Films that contain aluminium: calculated work function and density of states near the Fermi level

For 18 films that contain aluminium, the table lists the work function and density of states near the Fermi level as computed with LDA. I ran all calculations in SIESTA. All structures were relaxed with PBE prior to the calculations reported here.

| crystal | crystal structure | film | work function (eV) | DOS within 0.2 eV of the Fermi level (states/eV per atom) |
|---|---|---|---|---|
| AlCu(11-20) | R-3m | 5.6 Å | 4.1 | 0.377 |
| Al3CuPt(11-20) | P3m1 | 6.4 Å | 4.6 | 0.336 |
| Ba6AlGa2As3(010) | – | 8 Å, Ga at the surface | 2.0 | 0.891 |
| Hf2AlNi2(100) | P4/mbm | 3.5 Å | 3.5 | 0.988 |
| Al6Co(010) | Immm | 9.4 Å | 4.3 | 0.513 |
| MgAl(10-10) | R-3m | 5.3 Å | 3.7 | 0.423 |
| Ba6AlSn2As3(010) | – | 8 Å, Sn at the surface | 2.4 | 0.774 |
| Al7Cu(11-20) | R-3m | 7.1 Å | 4.0 | 0.405 |
| AlRh(110) | CsCl type | 8.5 Å | 4.9 | 0.428 |
| Al2InAg3(100) | – | 7 Å, Al at the surface | 4.5 | 0.344 |
| MnAlNi(11-20) | P6_3/mmc | 8.3 Å | 4.8 | 0.933 |
| Al2Ni(001) | Immm | 12.0 Å | 4.0 | 0.514 |
| AlCu3(110) | Fm-3m | 6.2 Å | 4.8 | 0.329 |
| AlCo(110) | CsCl type | 6.0 Å | 4.9 | 0.926 |
| Li9Al4(100) | P-1 | 4.3 Å | 2.6 | 0.423 |
| TiNbAlC(11-20) | P-6m2 | 7.7 Å | 3.4 | 0.590 |
| Al2CoNi(100) | P2_1 | 13.8 Å | 4.6 | 0.690 |
| Al3NiAg2(110) | P4/mmm | 6.3 Å | 4.6 | 0.365 |

I find no clear relation between the work function and the density of states near the Fermi level in this set.